# Crystals that contain antimony: net spin moment per atom, maximum zone-centre phonon frequency without LO shift, mean nearest-neighbour distance and minimum optical phonon frequency

The table below lists the net spin moment per atom, maximum zone-centre phonon frequency without LO shift, mean nearest-neighbour distance and minimum optical phonon frequency of 7 crystals that contain antimony, as calculated with PBEsol in VASP.

| crystal | structure | net moment per atom (μB) | max. phonon at Γ, no LO shift (cm⁻¹) | mean nearest-neighbour distance (Å) | min. optical phonon at Γ (cm⁻¹) |
|---|---|---|---|---|---|
| CaCeSbO | P4/nmm | 0.249 | 330.08 | 2.721 | 62 |
| MnSiSb2 | P3m1 | 0.885 | 364.34 | 2.593 | 32 |
| FeNi2Sb | Heusler | 0.791 | 200.11 | 2.564 | 136 |
| Co2Sb | P4/nmm | 0.511 | 253.94 | 2.478 | 101 |
| HoPtSb | half-Heusler | 1.261 | 143.13 | 2.830 | 122 |
| FeNiSb | half-Heusler | 1.125 | 237.28 | 2.495 | 168 |
| MnAuSb | half-Heusler | 1.521 | 147.76 | 2.745 | 129 |

As a rule, though with some exceptions, the crystals with a higher maximum zone-centre phonon frequency without LO shift are those with a smaller net spin moment per atom. One departure concerns MnSiSb2 and Co2Sb. With a maximum zone-centre phonon frequency without LO shift of 364.34 cm⁻¹, MnSiSb2 exceeds Co2Sb (253.94 cm⁻¹), while its net spin moment per atom, at 0.885 μB, is larger than that of Co2Sb, at 0.511 μB.